### Computed minimum optical phonon frequency and lattice parameter a of selected crystals of space group P-4m2 that contain sulfur

For 8 crystals of space group P-4m2 that contain sulfur, the minimum optical phonon frequency and lattice parameter a given here were calculated with SevenNet-l3i5, using SevenNet.

| crystal | min. optical phonon at Γ (cm⁻¹) | a (Å) |
|---|---|---|
| MgZnS2 | 102.1 | 3.937 |
| YNbS2O2 | −188.8 | 4.054 |
| MgHgS2 | 55.2 | 4.160 |
| Bi2SCl2O | −88.6 | 4.208 |
| Hf3TiS8 | −62.1 | 4.360 |
| Hf3NbS8 | −42.1 | 4.370 |
| Hf3SnS8 | −28.5 | 4.392 |
| Zr3HfS8 | −35.8 | 4.435 |

In this table, the minimum optical phonon frequency and the lattice parameter a show no clear relation to each other. Among the 4 crystals that contain hafnium, the lattice parameter a averages 4.389 Å, while the others average 4.090 Å. Among these crystals, Zr3HfS8 has the largest lattice parameter a, at 4.435 Å, and MgZnS2 the smallest, at 3.937 Å.

When reading the phonon table, a negative frequency should be taken as an imaginary one. Its presence means that this form of the structure is not stable.